# Calculated surface energy and work function of films that contain copper

The table below lists the surface energy and work function of 8 films that contain copper, as calculated with PBEsol in Quantum ESPRESSO.

| crystal | crystal structure | film | surface energy (J/m²) | work function (eV) |
|---|---|---|---|---|
| NiCu3(111) | Cu3Au type | 4.1 Å | 1.86 | 5.0 |
| CuIr(11-20) | WC type | 6.6 Å | 2.54 | 4.8 |
| Cu5Pt(100) | C2/m | 5.2 Å | 1.86 | 4.6 |
| ZnCu2Hg(110) | Pmmm | 8.6 Å | 1.04 | 4.6 |
| CuIrGe2(010) | Pnnm | 6.6 Å | 1.37 | 4.5 |
| ZnCu(11-20) | R-3m | 6.6 Å | 1.55 | 4.3 |
| ZrCuSn2(100) | P4/nmm | 4.1 Å | 1.09 | 4.3 |
| CuSn(10-10) | NiAs type | 7.1 Å | 0.99 | 4.2 |

The work function ranges from 4.2 eV for CuSn(10-10) to 5.0 eV for NiCu3(111). In most cases, the crystals whose surface energy is higher are also those whose work function is larger. The tendency does not hold in every case. Compare ZnCu(11-20) and ZnCu2Hg(110): the former has the higher surface energy (1.55 J/m² against 1.04 J/m²), but its work function is smaller (4.3 eV against 4.6 eV).